Here 11 crystals that contain bismuth appear with their density, effective electron mass and volume per atom, each computed with LDA using VASP.

| crystal | structure | density (g/cm³) | electron mass (mₑ) | volume per atom (Å³) |
|---|---|---|---|---|
| TaSn2BiO6 | R-3 | 8.57 | 1.1 | 14.02 |
| Cs2AgBiF6 | Fm-3m | 6.10 | 0.7 | 18.96 |
| Li2NbBiO6 | R-3 | 6.28 | 0.7 | 10.89 |
| K2SnBiAsS6 | P3 | 4.03 | 0.6 | 25.21 |
| Ba2TaBiO6 | I4/m | 8.26 | 0.5 | 15.29 |
| NbBiC2 | P6_3mc | 7.37 | 0.5 | 18.36 |
| LaAl2BiO6 | P4/mmm | 7.94 | 0.4 | 10.42 |
| Li2SnBiAsS6 | P3 | 4.58 | 0.4 | 20.07 |
| Sn2Bi2O7 | Fd-3m | 8.68 | 0.4 | 13.35 |
| Cs2LiBiCl6 | P4/mmm | 4.01 | 0.2 | 28.76 |
| Sr2Bi2Se5 | P-3m1 | 6.49 | 0.2 | 28.10 |

The volume per atom ranges from 10.42 Å³ for LaAl2BiO6 to 28.76 Å³ for Cs2LiBiCl6. A larger volume per atom tends to go with a lower density. Compare Ba2TaBiO6 with Li2NbBiO6: Ba2TaBiO6 has the larger volume per atom (15.29 Å³ versus 10.89 Å³) but the higher density (8.26 g/cm³ versus 6.28 g/cm³). Why is Ba2TaBiO6 denser despite its larger volume per atom? Its atoms weigh 76.1 u on average, while those of Li2NbBiO6 weigh 41.2 u, and this higher mass outweighs the larger volume. The 5 crystals that contain oxygen have a mean volume per atom of 12.79 Å³, the others one of 23.24 Å³.

Since LDA usually gives slightly smaller volumes than measured, the calculated densities tend to be slightly high.